Crystals that contain bromine: density of states near the Fermi level and maximum atomic spin moment

For 7 crystals that contain bromine, the density of states near the Fermi level and maximum atomic spin moment were computed at the LDA level with Quantum ESPRESSO. The table gives the results. All crystals entered the calculations in structures previously relaxed with rev-vdW-DF2.

```
crystal,structure,DOS within 0.2 eV of the Fermi level (states/eV per atom),max. spin moment of an atom (μB)
VMnBr2N2,P-6m2,0.6,4.1
FeBr2,rutile,1.3,3.4
CrFeBr4,Cm,0.9,3.4
CrRuBr3Cl3,R3,0.8,2.6
CrNiBr3Cl3,R3,0.8,2.5
Ni2SBr2O,Pmm2,0.6,0.2
MnCrBr3Cl3,R3,2.3,0.0
```

Across the table, the density of states near the Fermi level and the maximum atomic spin moment vary without a clear connection.